Table: mean nearest-neighbour distance, lattice parameter c and density of crystals of the WC type

For 12 crystals of the WC type, the table lists mean nearest-neighbour distance, lattice parameter c and density. These are calculated values, obtained with PBE in Quantum ESPRESSO 7.5. I worked out the mean atomic mass from each formula, so it isn't a product of the calculations.

\begin{tabular}{lrrrr}
\hline
crystal & mean nearest-neighbour distance (Å) & c (Å) & mean atomic mass (u) & density (g/cm³) \\
\hline
CrN & 2.02 & 2.5941 & 33 & 6.798 \\
MoN & 2.19 & 2.8484 & 55 & 8.985 \\
WN & 2.20 & 2.9121 & 99 & 15.874 \\
TiC & 2.21 & 2.6976 & 30 & 4.599 \\
InN & 2.39 & 2.9496 & 64 & 7.856 \\
WP & 2.47 & 3.2128 & 107 & 12.168 \\
WSi & 2.53 & 3.5152 & 106 & 11.689 \\
TiNi & 2.60 & 4.0646 & 53 & 6.416 \\
HfS & 2.61 & 3.4537 & 105 & 10.130 \\
InP & 2.81 & 3.4442 & 73 & 5.498 \\
NbAl & 2.87 & 4.6387 & 60 & 5.734 \\
ZnCd & 2.99 & 4.8703 & 89 & 7.767 \\
\hline
\end{tabular}

On the whole, crystals with a larger mean nearest-neighbour distance also have a larger lattice parameter c, though not without exceptions. There are exceptions, such as InP compared with WSi. The mean nearest-neighbour distance is larger for InP, at 2.81 Å rather than 2.53 Å, and yet the lattice parameter c is smaller, at 3.4442 Å rather than 3.5152 Å. The mean nearest-neighbour distance increases consistently along CrN 2.02 Å, MoN 2.19 Å, WN 2.20 Å, in which one element is exchanged for the one below it in the same group.